For each of the 9 crystals of space group C2 below, the band gap and volume per atom were calculated with PBE, using VASP. PBE usually gives volumes slightly larger than measured, and so densities slightly too low.

| crystal | band gap (eV) | volume per atom (Å³) |
|---|---|---|
| GaIn10Ge | 0.000 | 26.253 |
| Ge6Te3Se2S | 0.253 | 25.650 |
| Si3SnS8 | 2.272 | 24.885 |
| Au10SnBi | 0.000 | 19.388 |
| In2AsPO8 | 2.281 | 14.749 |
| Zn2HgO3 | 0.000 | 14.191 |
| Na2HfWO6 | 3.496 | 14.107 |
| LaScSi2O7 | 4.578 | 13.082 |
| YScSi2O7 | 4.610 | 12.477 |

In terms of volume per atom, GaIn10Ge comes top with 26.253 Å³ and YScSi2O7 bottom with 12.477 Å³. Where the volume per atom is larger, the band gap is usually smaller, although the relation is not strict. Compare Si3SnS8 and Zn2HgO3: the volume per atom is larger for Si3SnS8 (24.885 Å³ as opposed to 14.191 Å³), yet the band gap of Si3SnS8 is larger, at 2.272 eV against 0.000 eV. Zn2HgO3 and Na2HfWO6 have almost the same volume per atom (14.191 Å³ and 14.107 Å³) but clearly different values of band gap (0.000 eV and 3.496 eV). Among the 5 crystals that contain oxygen, the volume per atom averages 13.721 Å³. Among the remaining crystals it averages 24.044 Å³.